Band gap, shear modulus and elastic constant C44 across crystals that contain phosphorus, as calculated

VASP calculations at the PBEsol level supplied the band gap, shear modulus and elastic constant C44 of the 16 crystals that contain phosphorus collected here.

```
crystal      structure  band gap (eV)  shear modulus (GPa)  C44 (GPa)
Zn2PI             P3m1            0.7                   15        5.2
CaPb2P2          P-3m1            0.0                   19       13.6
Mg2PI             R-3m            0.8                   27       16.1
MgHg2AsP          P3m1            0.0                   15       17.9
InB2AsP2          P3m1            0.0                   42       27.5
Ga2In3As3P2        R3m            0.0                   34       29.6
GaSbP6             R3m            0.0                   31       29.9
In4SbAsP2        P-42m            0.0                   26       33.6
AlGeP             P3m1            0.6                   47       40.6
In4AsP3          I-42m            0.3                   31       41.2
AlIn5P6          P-4m2            0.9                   34       45.2
Al3CuP2S2        P-4m2            1.2                   39       49.9
Ga3P2N            P3m1            0.0                   52       50.1
Ga3As2P          I-4m2            0.8                   46       58.7
NbP2            I4/mmm            0.0                  119       78.8
B6PN5               R3            3.4                  296      250.4
```

Where the elastic constant C44 is higher, the shear modulus is usually higher too. In4AsP3 and InB2AsP2 do not fit the pattern. The elastic constant C44 of In4AsP3, 41.2 GPa, is higher than that of InB2AsP2, 27.5 GPa, but its shear modulus is lower: 31 GPa versus 42 GPa.